### Crystals of space group P4_2/nmc: density and lattice parameter c

The table lists 8 crystals of space group P4_2/nmc with their density and lattice parameter c. All values come from PBE calculations run in CP2K.

```
crystal  density (g/cm³)   c (Å)
HfO2               10.55  5.1995
HfSe2               7.79  6.7488
SnO2                6.86  5.5807
HfS2                6.61  6.4028
ZrO2                5.88  5.2833
ZrSe2               5.65  6.7449
TiO2                4.33  5.3183
ZrS2                4.11  6.4142
```

In the table, HfO2 has the highest density. That value is 10.55 g/cm³. At the other end sits ZrS2, with 4.11 g/cm³. The lattice parameter c and the density do not track each other here. Knowing one tells you little about the other.